For 11 crystals that contain sulfur I ran PBEsol calculations in VASP. The table gives the resulting band gap and effective hole mass.

| crystal | band gap (eV) | hole mass (mₑ) |
|---|---|---|
| Ag2Bi2TeSCl4 (Amm2) | 1.373 | 0.98 |
| MgS3 (P-42_1m) | 1.706 | 0.67 |
| MgZnGaCuS4 (I-4) | 1.484 | 0.55 |
| Y4MgZnS8 (F-43m) | 1.038 | 0.55 |
| Na3Sc2InS6 (C2/m) | 1.615 | 0.50 |
| Y2CdS4 (spinel) | 0.976 | 0.49 |
| Cd2Pb3Te2S3 (R3m) | 0.472 | 0.48 |
| Mg4Ga2Ag2Se7S (Pm) | 1.472 | 0.47 |
| HfTiS4 (Pmmn) | 0.443 | 0.31 |
| MnCdS2 (R3m) | 0.337 | 0.23 |
| MgPb4SeS4 (Cm) | 0.446 | 0.19 |

Crystals with a larger effective hole mass mostly have a larger band gap too. Ag2Bi2TeSCl4 and Na3Sc2InS6 go against this. Ag2Bi2TeSCl4 has the larger effective hole mass (0.98 mₑ against 0.50 mₑ), yet its band gap is smaller: 1.373 eV against 1.615 eV.